Point defects in crystals that contain strontium and their distance to the site's neighbours and maximum gap near the Fermi level

The following table holds calculated distance to the site's neighbours and maximum gap near the Fermi level for 10 point defects in crystals that contain strontium. VASP was used with r2SCAN for all of them.

| crystal | crystal structure | defect | mean distance to neighbours (Å) | max. gap near the Fermi level (eV) |
|---|---|---|---|---|
| SrCO3 | R-3c | Mg-doped, cell of 40 atoms | 2.157 | 5.00 |
| SrTiO3 | cubic perovskite | Pd-doped, cell of 40 atoms | 1.977 | 1.34 |
| BaSrZr2O6 | Imm2 | 16.7% F | 2.261 | 4.13 |
| SrC2 | I4/mmm | Ba-doped, cell of 24 atoms | 3.017 | 2.00 |
| SrAgAs | P6_3/mmc | Mg-doped, cell of 24 atoms | 2.581 | 0.25 |
| Sr2ZrTiO6 | I4/m | 25% La | 2.819 | 3.51 |
| BaSr2Ti3O9 | P-3m1 | F-doped, cell of 30 atoms | 2.181 | 2.36 |
| SrCuSeF | P4/nmm | 25% Na | 2.302 | 1.85 |
| SrHfO3 | Imma | 8.33% F | 2.204 | 4.62 |
| Sr3V2O8 | R-3m | 25% Sn | 1.934 | 3.37 |

For these crystals, knowing the distance to the site's neighbours does not help to guess the maximum gap near the Fermi level. Compare BaSrZr2O6 with 16.7% F with SrCuSeF with 25% Na. The distance to the site's neighbours is almost equal, 2.261 Å against 2.302 Å. The maximum gap near the Fermi level is not, 4.13 eV against 1.85 eV.

The maximum gap near the Fermi level ranges from 0.25 eV for Mg-doped SrAgAs to 5.00 eV for Mg-doped SrCO3. Take the 7 crystals that contain oxygen. Their maximum gaps near the Fermi level average 3.48 eV. The remaining crystals average 1.37 eV.